## Table of degree of spin polarisation near the Fermi level and net spin moment per atom for crystals of three elements

We computed the degree of spin polarisation near the Fermi level and net spin moment per atom of 11 crystals of three elements at the BLYP level in SIESTA, and the table gathers the values. The crystal structures had been relaxed with PBE before these calculations.

```
crystal,structure,degree of spin polarisation (%),net moment per atom (μB)
Fe2CoPd,R3m,66.45,1.9
Zr3Hf4Mn,Pmm2,6.92,0.4
Fe2CoPt,R3m,60.83,1.9
InCo4Ge,P-6m2,65.28,0.6
MnFeCo6,P4/mmm,20.35,1.6
CrGeTe2,Pnnm,99.09,1.0
Cr2SbAs,P-6m2,35.98,1.4
MnFePt6,P4/mmm,0.95,1.1
Fe3CoB4,Pm,69.36,0.4
MnPtSb,half-Heusler,72.04,1.3
TiAlP2,P-4m2,63.18,0.2
```

The degree of spin polarisation near the Fermi level is highest for CrGeTe2 (99.09 %) and lowest for MnFePt6 (0.95 %). We find no clear relation between the net spin moment per atom and the degree of spin polarisation near the Fermi level in this table.